### Crystals that contain lead, calculated effective hole mass and minimum direct gap

The table holds effective hole mass and minimum direct gap for 11 crystals that contain lead. The values come from LDA calculations run in FLEUR MaX-R8.1. The crystal structures were relaxed beforehand with PBE. The mean atomic mass is not a calculated result. It follows from the formula.

```
crystal                    hole mass (mₑ)  mean atomic mass (u)  minimum direct gap (eV)
Ca2TiPbO6 (Fm-3m)                   1.158                 43.12                    1.952
Sr2TiPbO6 (Fm-3m)                   1.202                 52.63                    1.665
PbTiO3 (cubic perovskite)           0.435                 60.61                    1.600
Cd2PbF6 (I4/mmm)                    3.785                 60.67                    3.128
La2TiPbO6 (R-3)                     0.841                 62.89                    2.160
MgZnPbS3 (Imm2)                     0.319                 65.51                    1.620
CsPbBrCl2 (P4/mmm)                  0.195                 98.18                    1.706
RbPbI2Br (P4/mmm)                   0.150                125.27                    1.370
Pb3SeS2 (P3m1)                      0.599                127.45                    1.185
CdPbTeSe (P3m1)                     0.405                131.55                    0.978
CdSnPb4Te6 (P-3m1)                  0.181                152.13                    0.581
```

Minimum direct gap ranges from 0.581 eV for CdSnPb4Te6 to 3.128 eV for Cd2PbF6. The tendency is clear but not strict: a higher mean atomic mass usually means a smaller minimum direct gap. La2TiPbO6 and Sr2TiPbO6 do not fit. The mean atomic mass is higher for La2TiPbO6 (62.89 u against 52.63 u), while the minimum direct gap of La2TiPbO6 is larger (2.160 eV against 1.665 eV). The mean atomic mass hardly separates PbTiO3 (60.61 u) from Cd2PbF6 (60.67 u). Their minimum direct gap does: 1.600 eV against 3.128 eV.